Calculated density of states near the Fermi level, mean nearest-neighbour distance and work function for films with (10-10) faces

We used VASP 6.6.1 with PBEsol to calculate the density of states near the Fermi level, mean nearest-neighbour distance and work function of 10 films with (10-10) faces. The table shows what came out.

```
crystal          crystal structure                     film  DOS within 0.2 eV of the Fermi level (states/eV per atom)  mean nearest-neighbour distance (Å)  work function (eV)
TiCoSi(10-10)                P-62m                   15.5 Å                                                      0.895                                2.385               3.969
InAuO2(10-10)                 R-3m                    3.8 Å                                                      0.875                                2.014               5.652
PtTe(10-10)              NiAs type                   14.6 Å                                                      0.548                                2.766               4.693
MgAgPtSi(10-10)                  –   7 Å, Ag at the surface                                                      0.475                                2.516               4.489
Mg2PtSi(10-10)            P6_3/mmc                    3.7 Å                                                      0.490                                2.391               3.374
MoB2(10-10)               P6_3/mmc                   10.1 Å                                                      0.304                                1.897               4.487
Tc(10-10)                      hcp                    4.7 Å                                                      1.164                                2.575               4.613
Re2N(10-10)               P6_3/mmc                    4.9 Å                                                      0.561                                2.082               4.985
Pt2Te3Se(10-10)                  –  14 Å, Se at the surface                                                      0.413                                2.615               5.237
Ni3Te2S(10-10)                   –   10 Å, S at the surface                                                      0.658                                2.507               5.320
```

We looked for a link between the work function and the mean nearest-neighbour distance, but in this table there is no clear one. The work function is almost the same for MgAgPtSi(10-10) (4.489 eV) and MoB2(10-10) (4.487 eV), while the mean nearest-neighbour distance differs clearly: 2.516 Å against 1.897 Å. Of all the crystals in the table, PtTe(10-10) has the largest mean nearest-neighbour distance (2.766 Å) and MoB2(10-10) the smallest (1.897 Å).